**Calculated density, minimum direct gap and mean nearest-neighbour distance of crystals that contain iodine**

The following values are calculated, not measured: density, minimum direct gap and mean nearest-neighbour distance for 7 crystals that contain iodine, obtained with TPSS in VASP. The mean atomic mass is not a result of the calculations. It follows directly from the formula.

```
crystal          density (g/cm³)  minimum direct gap (eV)  mean atomic mass (u)  mean nearest-neighbour distance (Å)
Rb2TeI6 (Fm-3m)            4.108                    1.807                 117.8                                 3.25
KI (rock salt)             2.912                    4.243                  83.0                                 3.62
InI (CsCl type)            5.524                    1.130                 120.9                                 3.61
NaI (CsCl type)            3.748                    2.963                  74.9                                 3.51
CsI (CsCl type)            4.250                    4.124                 129.9                                 4.04
TlI (CsCl type)            7.267                    2.094                 165.6                                 3.66
K2PtI6 (Fm-3m)             4.616                    0.593                 115.0                                 3.00
```

The mean nearest-neighbour distance ranges from 3.00 Å for K2PtI6 to 4.04 Å for CsI. On the whole, the minimum direct gap follows the mean nearest-neighbour distance: where the mean nearest-neighbour distance is larger, the minimum direct gap is usually larger too.

An exception is InI: its mean nearest-neighbour distance (3.61 Å) is larger than that of Rb2TeI6 (3.25 Å), yet its minimum direct gap (1.130 eV) is smaller than that of Rb2TeI6 (1.807 eV). With mean nearest-neighbour distances of 3.62 Å and 3.61 Å, KI and InI hardly differ in this respect, whereas their minimum direct gaps of 4.243 eV and 1.130 eV do.